**A computational survey of minimum direct gaps in crystals that contain titanium**

We report the minimum direct gaps of 18 crystals that contain titanium, calculated at the LDA level with SIESTA. The geometries used here were obtained from earlier relaxations with r2SCAN. Values of the mean atomic mass are derived from the formula rather than from the calculations. Whether all of these crystals can actually be prepared is not addressed by calculations of this type, and several exist only in theory.

| crystal | structure | minimum direct gap (eV) | mean atomic mass (u) |
|---|---|---|---|
| Ti2Bi2O7 | Fd-3m | 2.596 | 57 |
| TiSn3S8 | R-3m | 0.443 | 55 |
| Ti3SnPb2O9 | P4/mmm | 1.326 | 55 |
| Ba2TiSnO6 | P4/mmm | 1.997 | 54 |
| Ba2TiSnO6 | Fm-3m | 2.799 | 54 |
| Sr2HfTiO6 | Pmm2 | 2.576 | 50 |
| TiCd2SnO6 | R3 | 2.241 | 49 |
| HfTiO4 | Pmc2_1 | 3.004 | 48 |
| HfTiO4 | P-4m2 | 2.365 | 48 |
| TiNbSbO6 | P-1 | 2.228 | 40 |
| TiSnO4 | Pnc2 | 2.845 | 38 |
| HfTi3O8 | I4/mmm | 1.219 | 38 |
| HfTi3O8 | Cm | 2.506 | 38 |
| ZrTiO4 | Pmc2_1 | 3.021 | 34 |
| ZrTiO4 | Pc | 2.891 | 34 |
| ZrTiO4 | I-4m2 | 2.465 | 34 |
| SrCaTi2O6 | P4/mmm | 2.049 | 32 |
| SrTiAl2O6 | P4/mmm | 0.866 | 29 |

The data provide no clear evidence of a correlation between the mean atomic mass and the minimum direct gap. ZrTiO4 (Pmc2_1) shows the largest minimum direct gap of the set (3.021 eV). At the other end lies TiSn3S8, with 0.443 eV.